Listed are 13 crystals of three elements with their minimum direct gaps, as calculated with LDA in Quantum ESPRESSO 7.5. All structures had been relaxed with PBEsol before these calculations. Mean atomic masses are taken from the formulas, not from the calculations.

\begin{tabular}{lrrr}
\hline
crystal & structure & mean atomic mass (u) & minimum direct gap (eV) \\
\hline
GaCuO2 & P6\_3/mmc & 41 & 1.714 \\
GeSn2N4 & P2\_1/m & 52 & 0.565 \\
LiNbO3 & cubic perovskite & 30 & 2.460 \\
ZrHfO4 & R-3m & 56 & 3.616 \\
TiWO5 & I4mm & 45 & 0.652 \\
ScNbO4 & P-4m2 & 34 & 2.167 \\
K4BeAs2 & R-3m & 45 & 0.823 \\
TiCoAs & half-Heusler & 61 & 2.090 \\
CsPbF3 & cubic perovskite & 79 & 2.544 \\
AlGaO3 & Cm & 29 & 3.268 \\
KTaO3 & cubic perovskite & 54 & 2.701 \\
Sr2AsBr & R-3m & 83 & 1.173 \\
Rb2PtCl6 & Fm-3m & 64 & 1.711 \\
\hline
\end{tabular}

Across these crystals, the mean atomic mass gives no clear indication of the minimum direct gap. Averaged over the 7 crystals that contain oxygen, the minimum direct gap is 2.368 eV. For the rest it is 1.484 eV.